## Table of in-plane Young's modulus and mean nearest-neighbour distance for single layers that contain sulfur

The table lists the in-plane Young's modulus and mean nearest-neighbour distance of 8 single layers that contain sulfur, calculated with rev-vdW-DF2 in CP2K.

| crystal | in-plane Young's modulus (N/m) | mean nearest-neighbour distance (Å) |
|---|---|---|
| WS2 | 147 | 2.42 |
| TaS2 | 111 | 2.48 |
| NbS2 | 92 | 2.49 |
| SiGeCS | 89 | 1.98 |
| GeSb2S4 | 84 | 2.68 |
| PtS2 | 84 | 2.40 |
| ZrS2 | 78 | 2.56 |
| SiPbCS | 47 | 2.05 |

The in-plane Young's modulus is highest for WS2, at 147 N/m, and lowest for SiPbCS, at 47 N/m. Sorting the rows by mean nearest-neighbour distance leaves the in-plane Young's modulus without any recognisable pattern. The mean nearest-neighbour distance hardly separates WS2 (2.42 Å) from PtS2 (2.40 Å). Their in-plane Young's moduli, 147 N/m and 84 N/m, are clearly apart.